Minimum direct gaps of crystals that contain oxygen

The minimum direct gaps shown for the following 10 crystals that contain oxygen were obtained by calculation, with PBE as the method and SIESTA 5.4.2 as the code. The structures used here come from an earlier relaxation with PBEsol. Unlike the other columns, the mean atomic mass is taken from the formula, not calculated.

| crystal | minimum direct gap (eV) | mean atomic mass (u) |
|---|---|---|
| Ca2ZrSnO6 (R3m) | 3.6 | 39 |
| HfTi2GeO8 (P422) | 0.6 | 40 |
| Ga3InO6 (R-3) | 2.2 | 42 |
| BaSrZr2O6 (Amm2) | 3.5 | 50 |
| SrLaGaO4 (I4mm) | 3.6 | 51 |
| SiGePb2O8 (Pm) | 0.3 | 54 |
| ZrHfO4 (P4/mmm) | 3.4 | 56 |
| ScBiO3 (R3m) | 3.4 | 60 |
| Ba2TiPbO6 (Fm-3m) | 1.5 | 63 |
| RbLaTa2O7 (P4/mmm) | 2.4 | 63 |

Taking only the 3 crystals that contain zirconium, the minimum direct gap averages 3.5 eV. The remaining crystals average 2.0 eV. Knowing the mean atomic mass of a crystal here says little about its minimum direct gap.